For 12 crystals of space group P3m1, minimum direct gaps were calculated with PBE using CP2K. The results are tabulated below. The mean atomic mass is not a calculated result but follows from the formula.

| crystal | mean atomic mass (u) | minimum direct gap (eV) |
|---|---|---|
| La5YO9 | 62 | 3.9 |
| LaSc2AlO6 | 35 | 3.2 |
| YAl2GaN4 | 34 | 2.4 |
| YBiO3 | 69 | 2.4 |
| AlGa5P6 | 47 | 1.4 |
| AlGa7P8 | 48 | 1.3 |
| Sc2SeC | 45 | 1.2 |
| AlIn3P4 | 62 | 0.9 |
| Zn5CdTe6 | 100 | 0.8 |
| MgCd2O3 | 50 | 0.3 |
| Zn5CdO6 | 45 | 0.2 |
| Cu2BrCl | 61 | 0.2 |

Separating the 3 crystals that contain yttrium gives a mean minimum direct gap of 2.9 eV for them and 1.1 eV for the rest. The minimum direct gap and the mean atomic mass show no clear relation in this table.